Calculations with PBE, run in VASP, supplied the formation energy and volume per atom of the 12 crystals that contain cadmium collected in the table below. One column stands apart: the mean atomic mass is read off the formula, not obtained from the calculations.

```
crystal         structure  mean atomic mass (u)  formation energy (eV/atom)  volume per atom (Å³)
MnZn2Cd3O6             Cm                 51.58                       -1.20                  14.7
Mn2CdNi            P4/mmm                 70.24                        0.13                  15.2
Ca3CdF8              Cmmm                 32.05                       -3.49                  13.9
Mg3Zn2CdHg2Te8         C2                108.63                       -0.53                  33.9
Cd3SbP               Cmme                 97.99                        0.10                  27.6
CdFeCo2            P4/mmm                 71.53                        0.13                  13.3
Cd2Hg2SeS3           Amm2                100.14                       -0.38                  27.5
MgZn2CdO4            P3m1                 41.43                       -1.60                  13.4
CdPb2SeS2            P3m1                111.65                       -0.52                  25.8
Cd2HgS3            P6_3mc                 86.93                       -0.46                  26.4
MnCdTe2              P3m1                105.64                       -0.27                  34.1
Al2Cd              I4/mmm                 55.46                        0.11                  19.0
```

In this set of crystals, the mean atomic mass does not appear to depend in any clear way on the formation energy.

It is worth keeping in mind that such calculations do not reveal whether every one of these crystals can be synthesised. Some are known only as theoretical structures.